On the net spin moment per atom and volume per atom of crystals of space group P6_3/mmc

We calculated the net spin moment per atom and volume per atom of 10 crystals of space group P6_3/mmc with PBE+U in VASP. The table reports the results. The formula alone fixes the mean atomic mass listed in the table.

| crystal | mean atomic mass (u) | net moment per atom (μB) | volume per atom (Å³) |
|---|---|---|---|
| KMnBO3 | 25.5 | 0.000 | 12.3 |
| Mn4GaFeO7 | 35.2 | 0.000 | 12.8 |
| Rb3Fe2NiF9 | 39.9 | 0.000 | 15.4 |
| CsRb2Co2F9 | 42.3 | 0.572 | 17.8 |
| CsRb2Fe3F9 | 42.8 | 0.000 | 16.3 |
| Gd2MgAl3 | 70.0 | 2.557 | 22.0 |
| Gd2Al3Ni | 75.7 | 2.536 | 19.4 |
| Eu2Al3Ir | 96.2 | 2.403 | 21.2 |
| EuIn2As2 | 106.3 | 1.400 | 29.0 |
| EuPt4Sn4 | 156.3 | 0.774 | 22.6 |

For the 3 crystals that contain aluminium, the mean net spin moment per atom is 2.499 μB. It is 0.392 μB for all other crystals. As a rule, a larger net spin moment per atom goes with a larger volume per atom, though the rule need not hold for every pair. The tendency does not hold for Gd2Al3Ni and EuPt4Sn4. Although the net spin moment per atom is larger for Gd2Al3Ni, at 2.536 μB compared with 0.774 μB, its volume per atom of 19.4 Å³ is smaller than the 22.6 Å³ of EuPt4Sn4. The tendency also fails for Gd2MgAl3 and EuIn2As2. The net spin moment per atom is larger for Gd2MgAl3 (2.557 μB) than for EuIn2As2 (1.400 μB). The volume per atom, by contrast, is smaller for Gd2MgAl3 (22.0 Å³) than for EuIn2As2 (29.0 Å³).